This table brings together 20 crystals of four elements and their minimum direct gap, density and mean nearest-neighbour distance. The numbers come from optB86b-vdW calculations run in VASP. We did not calculate the mean atomic mass. It is simply worked out from the chemical formula.

| crystal | minimum direct gap (eV) | density (g/cm³) | mean nearest-neighbour distance (Å) | mean atomic mass (u) |
|---|---|---|---|---|
| MgScGaO4 (R3m) | 3.26 | 4.231 | 1.9782 | 29.00 |
| Ba3MgNb2O9 (P-3m1) | 3.05 | 6.210 | 2.1660 | 51.07 |
| Al2GaInN4 (P-42m) | 1.88 | 5.106 | 1.9513 | 36.82 |
| MgScSe2I (I-4m2) | 1.80 | 4.003 | 2.6639 | 70.82 |
| Ba2HfGeO6 (P4/mmm) | 1.72 | 7.697 | 2.1505 | 62.18 |
| YScIn2N4 (Pmm2) | 1.46 | 6.762 | 2.3070 | 52.44 |
| LiAgB2Te4 (I-4) | 1.44 | 5.658 | 2.4115 | 80.85 |
| Li2AlRhO4 (P-3m1) | 1.33 | 3.983 | 1.8284 | 25.97 |
| TiPbSO2 (Amm2) | 1.32 | 6.716 | 2.1311 | 63.83 |
| AlBSbP (P3m1) | 1.13 | 4.026 | 2.1667 | 47.63 |
| MgPb5Te3Se3 (P3m1) | 1.09 | 6.008 | 2.9028 | 140.00 |
| InBPN (P-6m2) | 0.86 | 4.107 | 1.9779 | 42.65 |
| W2TeSe2S (P3m1) | 0.85 | 9.027 | 2.5381 | 114.21 |
| AlBPN (P-6m2) | 0.83 | 2.220 | 1.8304 | 20.69 |
| Li2GaRhO4 (P-3m1) | 0.68 | 4.560 | 1.8392 | 31.31 |
| WMoSe2S2 (P-6m2) | 0.64 | 7.245 | 2.4776 | 83.64 |
| ZrPtSe2S2 (Pm) | 0.60 | 6.486 | 2.4965 | 84.73 |
| Li2InRhO4 (P-3m1) | 0.43 | 4.831 | 1.8648 | 36.95 |
| SnBiSbTe4 (R3m) | 0.24 | 6.851 | 3.0975 | 137.12 |
| Y2Sc5AlN8 (C222) | 0.19 | 4.724 | 2.2330 | 33.85 |

We looked for a connection between the mean atomic mass and the minimum direct gap in these data, but there is no clear one. With mean atomic mass values of 36.82 u and 36.95 u, Al2GaInN4 and Li2InRhO4 are hard to tell apart, but their minimum direct gap of 1.88 eV and 0.43 eV sets them clearly apart. No crystal here goes above the minimum direct gap of MgScGaO4, which is 3.26 eV, or below that of Y2Sc5AlN8, which is 0.19 eV.